The table below covers 7 crystals of space group C2/m that contain sulfur and gives the formation energy and net spin moment per atom of each. PBE calculations in GPAW 26.7.0 supply every value.

| crystal | formation energy (eV/atom) | net moment per atom (μB) |
|---|---|---|
| MnFeS2O8 | -1.274 | 0.8 |
| Zr2HfVS8 | -1.347 | 0.1 |
| MnPtS2 | -0.334 | 0.0 |
| MnPbS2 | -0.468 | 0.0 |
| MnCdS2 | -0.469 | 0.0 |
| MnGeS2 | -0.341 | 0.0 |
| MnSnS2 | -0.405 | 0.0 |

The data show a tendency for the net spin moment per atom to fall as the formation energy rises, so crystals with a higher formation energy mostly show a smaller net spin moment per atom. MnFeS2O8 and Zr2HfVS8 run against this tendency: MnFeS2O8 has the higher formation energy (-1.274 eV/atom against -1.347 eV/atom), yet its net spin moment per atom is larger (0.8 μB against 0.1 μB). The formation energy declines at each step of the series MnGeS2 -0.341 eV/atom, MnSnS2 -0.405 eV/atom, MnPbS2 -0.468 eV/atom, in which one element descends its group.